I calculated the densities of states near the Fermi level of 8 crystals of space group R-3m with AM05 in VASP, and the table below lists the results. Before these calculations I relaxed the structures with PBEsol. The mean atomic mass is determined by the formula and is not a computed result.

```json
[
  {"crystal": "VMn4Cr2W", "mean atomic mass (u)": 69.82, "DOS within 0.2 eV of the Fermi level (states/eV per atom)": 1.34},
  {"crystal": "Nb4W3", "mean atomic mass (u)": 131.88, "DOS within 0.2 eV of the Fermi level (states/eV per atom)": 0.97},
  {"crystal": "W3Mo4", "mean atomic mass (u)": 133.62, "DOS within 0.2 eV of the Fermi level (states/eV per atom)": 0.77},
  {"crystal": "Hf2VMn4W", "mean atomic mass (u)": 101.44, "DOS within 0.2 eV of the Fermi level (states/eV per atom)": 0.66},
  {"crystal": "Zr2VMn4W", "mean atomic mass (u)": 79.62, "DOS within 0.2 eV of the Fermi level (states/eV per atom)": 0.63},
  {"crystal": "NaTiSe2", "mean atomic mass (u)": 57.20, "DOS within 0.2 eV of the Fermi level (states/eV per atom)": 0.61},
  {"crystal": "NaTiS2", "mean atomic mass (u)": 33.74, "DOS within 0.2 eV of the Fermi level (states/eV per atom)": 0.60},
  {"crystal": "NaTiO2", "mean atomic mass (u)": 25.71, "DOS within 0.2 eV of the Fermi level (states/eV per atom)": 0.48}
]
```

- As a rule, a higher mean atomic mass goes with a higher density of states near the Fermi level in this table.
- Compare W3Mo4 with VMn4Cr2W: the first has the higher mean atomic mass (133.62 u against 69.82 u) and still the lower density of states near the Fermi level (0.77 states/eV per atom against 1.34 states/eV per atom).
- Averaged over the 3 crystals that contain titanium, the density of states near the Fermi level is 0.56 states/eV per atom. For the rest it is 0.87 states/eV per atom.